# Shear modulus, longitudinal speed of sound and mean nearest-neighbour distance in a set of crystals of space group Cmmm

The following table gives the shear modulus, longitudinal speed of sound and mean nearest-neighbour distance for 11 crystals of space group Cmmm. The values are results of PET-OMat-S calculations run in UPET.

```json
[
  {"crystal": "ZrTa", "shear modulus (GPa)": 14.21, "longitudinal speed of sound (km/s)": 3.54, "mean nearest-neighbour distance (Å)": 2.9501},
  {"crystal": "NiAg3", "shear modulus (GPa)": 32.96, "longitudinal speed of sound (km/s)": 3.91, "mean nearest-neighbour distance (Å)": 2.8172},
  {"crystal": "CoIr2Sn3", "shear modulus (GPa)": 69.75, "longitudinal speed of sound (km/s)": 4.51, "mean nearest-neighbour distance (Å)": 2.6950},
  {"crystal": "MnCr2Ni2Pt3", "shear modulus (GPa)": 94.61, "longitudinal speed of sound (km/s)": 4.59, "mean nearest-neighbour distance (Å)": 2.6400},
  {"crystal": "TaMo", "shear modulus (GPa)": 63.63, "longitudinal speed of sound (km/s)": 4.74, "mean nearest-neighbour distance (Å)": 2.7659},
  {"crystal": "MnCu5", "shear modulus (GPa)": 48.45, "longitudinal speed of sound (km/s)": 4.80, "mean nearest-neighbour distance (Å)": 2.5611},
  {"crystal": "Fe2CoPd", "shear modulus (GPa)": 50.82, "longitudinal speed of sound (km/s)": 5.13, "mean nearest-neighbour distance (Å)": 2.4687},
  {"crystal": "Al3FeNi4", "shear modulus (GPa)": 55.78, "longitudinal speed of sound (km/s)": 6.04, "mean nearest-neighbour distance (Å)": 2.4785},
  {"crystal": "Ta2NbC3", "shear modulus (GPa)": 174.00, "longitudinal speed of sound (km/s)": 6.70, "mean nearest-neighbour distance (Å)": 2.2341},
  {"crystal": "YSc3InN5", "shear modulus (GPa)": 120.62, "longitudinal speed of sound (km/s)": 7.88, "mean nearest-neighbour distance (Å)": 2.2694},
  {"crystal": "Ti8CN3", "shear modulus (GPa)": 120.68, "longitudinal speed of sound (km/s)": 8.61, "mean nearest-neighbour distance (Å)": 2.0841}
]
```

The crystals Ta2NbC3 and ZrTa mark the two ends of the range in shear modulus, with 174.00 GPa and 14.21 GPa, respectively. Ordering the crystals by shear modulus shows that the mean nearest-neighbour distance mostly runs the other way. Those with a higher shear modulus usually have a smaller mean nearest-neighbour distance. A counterexample is provided by CoIr2Sn3 and Fe2CoPd. The former has the higher shear modulus, 69.75 GPa as opposed to 50.82 GPa, but the larger mean nearest-neighbour distance, 2.6950 Å as opposed to 2.4687 Å. The comparison between TaMo and MnCu5 yields an additional exception, since TaMo combines the higher shear modulus (63.63 GPa versus 48.45 GPa) with a mean nearest-neighbour distance that is larger than that of MnCu5 (2.7659 Å versus 2.5611 Å).